## Calculated shear modulus, volume per atom and bulk modulus of crystals of space group Cm

The shear modulus, volume per atom and bulk modulus shown below were not measured but calculated, with PET-OMat-S+D3(BJ) in UPET 0.3.1, for 16 crystals of space group Cm.

```
crystal       shear modulus (GPa)  volume per atom (Å³)  bulk modulus (GPa)
W2MoSeS5                     36.5                17.955               56.12
WMo2Se6                      35.2                19.787               55.10
W4TeSe7                      35.1                20.619               54.02
Hf3Se5S                      28.1                23.876               39.18
ZnBeCdHgS4                   22.5                20.713               66.76
Ga3InS4                      20.7                22.490               33.10
Sn4Se3S5                     20.3                23.903               35.29
Sb2Te2Se                     18.8                30.038               36.54
Bi4TeSe5                     17.1                29.271               34.93
Bi6Te4Se3S2                  16.8                30.071               34.14
InBi2SbTeSe5                 16.7                28.333               34.50
Sb4TeSe5                     16.0                27.396               31.37
In6TeSe3S2                   14.2                29.387               26.21
Cd3HgTeSe2S                  13.2                29.360               45.92
CdHg3Te3Se                   11.3                33.550               39.26
SbPN2Cl4                      6.2                24.728                8.77
```

There is a clear inverse trend between the volume per atom and the shear modulus. On the whole, the crystals with a larger volume per atom show a lower shear modulus. The comparison of Sb2Te2Se with SbPN2Cl4 goes against the trend. Although Sb2Te2Se has the larger volume per atom of the two, 30.038 Å³ rather than 24.728 Å³, its shear modulus is higher: 18.8 GPa against 6.2 GPa. We see the same kind of exception when we compare Bi6Te4Se3S2 with Cd3HgTeSe2S. The volume per atom of Bi6Te4Se3S2 is larger, 30.071 Å³ rather than 29.360 Å³, but its shear modulus is higher, with 16.8 GPa for Bi6Te4Se3S2 and 13.2 GPa for Cd3HgTeSe2S. The volume per atom of W4TeSe7 (20.619 Å³) is almost equal to that of ZnBeCdHgS4 (20.713 Å³), and yet their values of shear modulus are clearly apart: 35.1 GPa for W4TeSe7 and 22.5 GPa for ZnBeCdHgS4. If we separate the crystals that contain tungsten from the others, we find a mean shear modulus of 35.6 GPa for these 3 and 17.1 GPa for the remaining ones. Of all the crystals listed, W2MoSeS5 has the highest shear modulus (36.5 GPa) and SbPN2Cl4 the lowest (6.2 GPa). Keep in mind that this kind of calculation does not show whether all of these crystals can be made. Some of them are known only from theory.